**Crystals of space group C2: formation energy, density and mean nearest-neighbour distance**

Below are 10 crystals of space group C2 with their formation energy, density and mean nearest-neighbour distance. All values were calculated with SevenNet-0 using SevenNet 0.13.0.

| crystal | formation energy (eV/atom) | density (g/cm³) | mean nearest-neighbour distance (Å) |
|---|---|---|---|
| Si3GeO8 | -2.543 | 2.566 | 1.638 |
| HfTaSi2Ge2 | -0.419 | 9.561 | 2.664 |
| YInSi2O7 | -2.771 | 4.361 | 1.747 |
| Al8NiCu3 | -0.264 | 4.385 | 2.491 |
| TiTaSi2Ge2 | -0.437 | 7.716 | 2.613 |
| FePdSn2Pb2 | -0.038 | 10.160 | 2.850 |
| LuSbAs | -0.740 | 8.480 | 2.820 |
| Zr3Si3N8 | -1.144 | 4.572 | 1.817 |
| ZrTaSi2Ge2 | -0.447 | 7.974 | 2.661 |
| TiNbSi3Ge | -0.528 | 5.487 | 2.590 |

Of all entries, FePdSn2Pb2 has the largest mean nearest-neighbour distance, at 2.850 Å, and Si3GeO8 the smallest, at 1.638 Å. As a rule, a larger mean nearest-neighbour distance goes with a higher density, though not in every case. An exception: Al8NiCu3, with mean nearest-neighbour distance 2.491 Å, has a density of 4.385 g/cm³, while Zr3Si3N8, with mean nearest-neighbour distance 1.817 Å, has 4.572 g/cm³. So Al8NiCu3 has the larger mean nearest-neighbour distance, but its density is lower. Going down the group, each step raises the mean nearest-neighbour distance: TiTaSi2Ge2 2.613 Å, ZrTaSi2Ge2 2.661 Å, HfTaSi2Ge2 2.664 Å.